Band gaps of crystals of space group P2_1/c

I ran PBEsol calculations in VASP for 7 crystals of space group P2_1/c, and the table collects their band gaps. The crystal structures were relaxed with PBE before these calculations. The mean atomic mass needs no calculation and follows directly from each formula.

```
crystal    band gap (eV)  mean atomic mass (u)
NiPdGe2            0.000                  77.6
GeSnN2             1.116                  54.8
ScAl2InO6          1.851                  31.0
TiO2               2.275                  26.6
ZrO2               3.598                  41.1
Y2MgZrO6           3.803                  38.9
HfO2               3.899                  70.2
```

The largest band gap in the table belongs to HfO2 (3.899 eV), the smallest to NiPdGe2 (0.000 eV). In this set, mean atomic mass and band gap do not seem to be related in any clear way. In the series TiO2 2.275 eV, ZrO2 3.598 eV, HfO2 3.899 eV, only one element changes, moving down its group, and the band gap goes up every time.